This table contains calculated values of the minimum optical phonon frequency, bulk modulus and Young's modulus for 10 crystals of 5 elements. The calculations were made with MACE-MPA-0 in MACE. Unlike the other values, the mean atomic mass is obtained from the formula alone.

```
crystal	structure	min. optical phonon at Γ (cm⁻¹)	bulk modulus (GPa)	Young's modulus (GPa)	mean atomic mass (u)
Li2ZnSiSe2S2	C2	79.87	40	49.9	41
Li3ScMo2As2O14	P-1	72.43	67	90.7	29
Li3GaMo2As2O14	P-1	69.30	71	93.2	30
CdCu3SiSnO8	R3m	68.31	119	82.2	41
Zr2HfSi2GeN8	Cm	62.24	133	183.4	43
LaYCu2Te2O2	P4mm	50.30	73	71.2	80
Al6Co2NiCuAg2	Pmm2	37.73	131	110.2	51
AlGaIn2SbAs3	R3m	34.75	51	58.1	84
Co4NiPdGe2O8	C2/m	-113.59	154	161.7	42
BaSrHfTiO6	P4_2/mmc	-276.51	166	252.7	55
```

Crystals with a higher minimum optical phonon frequency tend to have a lower mean atomic mass. An exception is LaYCu2Te2O2: its minimum optical phonon frequency is higher than that of Co4NiPdGe2O8 (50.30 cm⁻¹ against -113.59 cm⁻¹), yet its mean atomic mass is higher (80 u against 42 u). Li2ZnSiSe2S2 has the highest minimum optical phonon frequency of the table, 79.87 cm⁻¹, and BaSrHfTiO6 the lowest, -276.51 cm⁻¹. Negative entries among the phonon frequencies stand for imaginary modes, which show that the structure is unstable in this form. Whether all of these crystals can be made is not shown by calculations of this kind. Some of them exist only on paper.